Films with (111) faces: calculated surface energy and mean nearest-neighbour distance

For this numerical experiment the surface energy and mean nearest-neighbour distance of 9 films with (111) faces were calculated with CHGNet 0.3.0, using the chgnet package, and the results are collected in the following table.

<table>
<tr><th>crystal</th><th>crystal structure</th><th>film</th><th>surface energy (J/m²)</th><th>mean nearest-neighbour distance (Å)</th></tr>
<tr><td>Ni(111)</td><td>fcc</td><td>8.0 Å</td><td>1.725</td><td>2.463</td></tr>
<tr><td>MgTe2(111)</td><td>Pa-3</td><td>4.1 Å</td><td>0.322</td><td>2.754</td></tr>
<tr><td>Co(111)</td><td>fcc</td><td>16.0 Å</td><td>1.340</td><td>2.443</td></tr>
<tr><td>Au(111)</td><td>fcc</td><td>9.6 Å</td><td>0.355</td><td>2.879</td></tr>
<tr><td>Ti(111)</td><td>fcc</td><td>9.5 Å</td><td>0.619</td><td>2.759</td></tr>
<tr><td>Mo(111)</td><td>bcc</td><td>12.8 Å</td><td>2.403</td><td>2.634</td></tr>
<tr><td>W(111)</td><td>bcc</td><td>7.4 Å</td><td>2.986</td><td>2.626</td></tr>
<tr><td>VPt3(111)</td><td>Cu3Au type</td><td>4.5 Å</td><td>0.880</td><td>2.567</td></tr>
<tr><td>K2S(111)</td><td>antifluorite</td><td>4.3 Å</td><td>0.117</td><td>3.294</td></tr>
</table>

- The surface energy and the mean nearest-neighbour distance broadly move in opposite directions, so that crystals whose surface energy is higher usually have a smaller mean nearest-neighbour distance.
- Not all crystals follow the trend, as W(111) and Co(111) show. The surface energy is higher for W(111) (2.986 J/m² versus 1.340 J/m²), but the mean nearest-neighbour distance of W(111), 2.626 Å, is larger than that of Co(111), 2.443 Å.
- The surface energy of W(111), 2.986 J/m², is the highest in the set, whereas that of K2S(111), 0.117 J/m², is the lowest.